### Calculated mean nearest-neighbour distance, band gap, effective hole mass and density for crystals that contain nitrogen

Using Quantum ESPRESSO 7.5 and PBE, the mean nearest-neighbour distance, band gap, effective hole mass and density were calculated for 11 crystals that contain nitrogen. The results are tabulated below. With PBE, calculated band gaps usually fall below the measured values. Calculations with PBE usually yield slightly larger volumes than measured, and hence slightly lower densities.

| crystal | mean nearest-neighbour distance (Å) | band gap (eV) | hole mass (mₑ) | density (g/cm³) |
|---|---|---|---|---|
| AlGaInN3 (Cc) | 1.9613 | 1.586 | 0.443 | 5.6 |
| YSc2AlN4 (C2/m) | 2.2061 | 0.403 | 0.406 | 4.6 |
| YSc2Al2N5 (C2/m) | 2.1419 | 0.646 | 0.423 | 4.6 |
| ScGa5N6 (P3m1) | 1.9836 | 1.890 | 0.540 | 5.4 |
| Y3Sc3GaN7 (R3m) | 2.3042 | 0.303 | 0.506 | 5.4 |
| ScAl3B2N6 (P3m1) | 1.7521 | 2.420 | 0.810 | 3.3 |
| Y4AlN5 (C2/m) | 2.3346 | 0.455 | 0.416 | 5.5 |
| B3P2N (P3m1) | 1.7806 | 0.551 | 0.362 | 3.0 |
| MgZn3Si4N8 (P1) | 1.8304 | 3.284 | 1.154 | 4.3 |
| Si5GeN8 (Pm) | 1.7506 | 3.934 | 1.108 | 3.5 |
| B3AsN2 (I-4m2) | 1.7117 | 0.765 | 0.405 | 4.5 |

Taken as a whole, the entries with a larger band gap also show a larger effective hole mass in most cases. B3AsN2 and Y3Sc3GaN7 run counter to this tendency. B3AsN2 has the larger band gap of the two, 0.765 eV against 0.303 eV, but a smaller effective hole mass, 0.405 mₑ against 0.506 mₑ. A mean effective hole mass of 0.438 mₑ is found for the 4 crystals that contain yttrium, against 0.689 mₑ for all other entries.